Below are 9 crystals of space group I-4m2 that contain carbon, each with its formation energy and lattice parameter a as calculated with PBE in CP2K.

| crystal | formation energy (eV/atom) | a (Å) |
|---|---|---|
| GePb3C2 | 1.16 | 4.01 |
| Si4Ge2SnC3 | 0.42 | 3.49 |
| HfSi4Ge2C3 | 0.18 | 3.42 |
| Si5Ge2C3 | 0.24 | 3.35 |
| Si4PbC5 | 0.20 | 3.22 |
| Si4SnC5 | 0.04 | 3.19 |
| HfSi4C5 | −0.15 | 3.18 |
| TiSi2C3 | −0.14 | 3.16 |
| Si4GeC5 | −0.13 | 3.13 |

Crystals with a higher formation energy mostly have a larger lattice parameter a as well. Si4GeC5 departs from this tendency: its formation energy is higher than that of HfSi4C5 (−0.13 eV/atom against −0.15 eV/atom), yet its lattice parameter a is smaller (3.13 Å against 3.18 Å). The highest formation energy belongs to GePb3C2 (1.16 eV/atom), the lowest to HfSi4C5 (−0.15 eV/atom).